Crystals that contain nickel, density of states near the Fermi level and degree of spin polarisation near the Fermi level

Calculated values of the density of states near the Fermi level and degree of spin polarisation near the Fermi level follow for 13 crystals that contain nickel. The method is LDA, and the program is VASP. Before these calculations, the structures were relaxed with PBEsol. The column of mean atomic mass is derived from the formula and is not a result of the calculations.

```
crystal    structure  mean atomic mass (u)  DOS within 0.2 eV of the Fermi level (states/eV per atom)  degree of spin polarisation (%)
Fe2CoNi       P4/mmm                 57.33                                                        1.3                               76
CoNi6Pt         Pmm2                 75.77                                                        1.5                               73
FeNi3Pd2        P4mm                 74.13                                                        1.4                               66
AlNi7         I4/mmm                 54.73                                                        1.4                               62
FeNiPt2       P4/mmm                126.17                                                        1.0                               55
Fe2CoNi         Pmm2                 57.33                                                        1.1                               54
FeNi2         I4/mmm                 57.74                                                        1.0                               39
FeCo2Ni       P4/mmm                 58.10                                                        1.1                               36
Mn5Ni4Pt      P4/mmm                 70.45                                                        0.9                               33
Fe2NiPt         Pmm2                 91.37                                                        1.0                               25
Co3NiSiPb       P3m1                 78.46                                                        1.3                               25
Mn2Ni3Pt3       P4mm                108.90                                                        1.1                               24
Mn2NiS4         C2/m                 42.40                                                        0.8                               10
```

Highest value of degree of spin polarisation near the Fermi level: Fe2CoNi (P4/mmm), 76 %. Lowest value: Mn2NiS4, 10 %. The density of states near the Fermi level and the degree of spin polarisation near the Fermi level tend to rise together. Compare Co3NiSiPb with FeNiPt2: the density of states near the Fermi level is 1.3 states/eV per atom and 1.0 states/eV per atom, so Co3NiSiPb has the higher density of states near the Fermi level. The degree of spin polarisation near the Fermi level of Co3NiSiPb (25 %) is nevertheless lower than that of FeNiPt2 (55 %). Averaged over the 3 crystals that contain manganese, the degree of spin polarisation near the Fermi level is 22 %. Averaged over the others, it is 51 %.